Elemental crystals compared by Fermi velocity and density of states near the Fermi level

We calculated the Fermi velocity and density of states near the Fermi level of 21 elemental crystals with SCAN in VASP, and the results are listed below.

```
crystal        mean Fermi velocity (×10⁵ m/s)  DOS within 0.2 eV of the Fermi level (states/eV per atom)
Ta (P6/mmm)                              5.10                                                       0.95
Nb (P6/mmm)                              4.82                                                       0.93
Sn (bcc)                                15.61                                                       0.54
Ge (P6_3/mmc)                           13.31                                                       0.42
Zr (P6/mmm)                              3.40                                                       0.93
Si (Pm-3m)                              13.47                                                       0.40
Al (P6_3/mmc)                           13.38                                                       0.38
Te (Pm-3m)                              16.56                                                       0.53
Zn (hcp)                                15.39                                                       0.17
Tc (hcp)                                 5.44                                                       0.95
Ru (R-3m)                                5.74                                                       0.78
In (P6/mmm)                             12.25                                                       0.45
W (bcc)                                  8.90                                                       0.41
Cd (hcp)                                14.10                                                       0.21
Au (hcp)                                13.57                                                       0.28
Nb (bcc)                                 5.71                                                       1.50
Ca (bcc)                                 3.95                                                       1.53
La (bcc)                                 2.97                                                       2.71
Sn (Pm-3m)                              13.77                                                       0.54
Li (fcc)                                 8.49                                                       0.47
Y (hcp)                                  2.78                                                       1.87
```

A higher density of states near the Fermi level mostly goes with a lower Fermi velocity in this table, although the trend is not strict. Not every crystal fits, though. Sn (bcc) has a higher density of states near the Fermi level than Al (0.54 states/eV per atom against 0.38 states/eV per atom), yet a higher Fermi velocity (15.61 ×10⁵ m/s against 13.38 ×10⁵ m/s).

Sn (Pm-3m) and W also go against the trend: Sn (Pm-3m) has the higher density of states near the Fermi level (0.54 states/eV per atom against 0.41 states/eV per atom), yet its Fermi velocity of 13.77 ×10⁵ m/s is higher than the 8.90 ×10⁵ m/s of W. The Fermi velocity ranges from 2.78 ×10⁵ m/s for Y up to 16.56 ×10⁵ m/s for Te.